# Formation energy, minimum direct gap, effective hole mass and density for a set of crystals that contain strontium

In the table below, 8 crystals that contain strontium are listed together with their formation energy, minimum direct gap, effective hole mass and density, which were calculated with PBE using VASP 6.6.1.

```json
[
  {"crystal": "SrCeO3 (P3m1)", "formation energy (eV/atom)": -3.122, "minimum direct gap (eV)": 1.91, "hole mass (mₑ)": 3.1, "density (g/cm³)": 5.83},
  {"crystal": "BaSrAs4O12 (P2/m)", "formation energy (eV/atom)": -1.753, "minimum direct gap (eV)": 3.24, "hole mass (mₑ)": 3.0, "density (g/cm³)": 4.86},
  {"crystal": "SrZr2SnO6 (Pmm2)", "formation energy (eV/atom)": -2.876, "minimum direct gap (eV)": 3.16, "hole mass (mₑ)": 1.7, "density (g/cm³)": 5.43},
  {"crystal": "BaSr2Sn3O9 (P-3m1)", "formation energy (eV/atom)": -2.182, "minimum direct gap (eV)": 1.00, "hole mass (mₑ)": 1.0, "density (g/cm³)": 6.36},
  {"crystal": "SrHgPbSe3 (P-6)", "formation energy (eV/atom)": -0.535, "minimum direct gap (eV)": 0.89, "hole mass (mₑ)": 0.7, "density (g/cm³)": 5.11},
  {"crystal": "Cs5SrCaP3 (I-4m2)", "formation energy (eV/atom)": -0.431, "minimum direct gap (eV)": 0.31, "hole mass (mₑ)": 0.7, "density (g/cm³)": 3.75},
  {"crystal": "SrMgTeO (Cmcm)", "formation energy (eV/atom)": -1.866, "minimum direct gap (eV)": 1.68, "hole mass (mₑ)": 0.5, "density (g/cm³)": 4.52},
  {"crystal": "BaSrMg4P4 (P-3m1)", "formation energy (eV/atom)": -0.966, "minimum direct gap (eV)": 1.65, "hole mass (mₑ)": 0.3, "density (g/cm³)": 3.04}
]
```

As a rule, the crystals with the higher formation energy are those with the lower density. An exception is found in SrHgPbSe3 and SrMgTeO: SrHgPbSe3 has the higher formation energy of the two (-0.535 eV/atom against -1.866 eV/atom), yet its density is higher than that of SrMgTeO (5.11 g/cm³ against 4.52 g/cm³). The mean density is 5.40 g/cm³ among the 5 crystals that contain oxygen and 3.97 g/cm³ among those that do not. No statement on whether all of these crystals can be made follows from calculations of this kind, and some of them exist only on paper.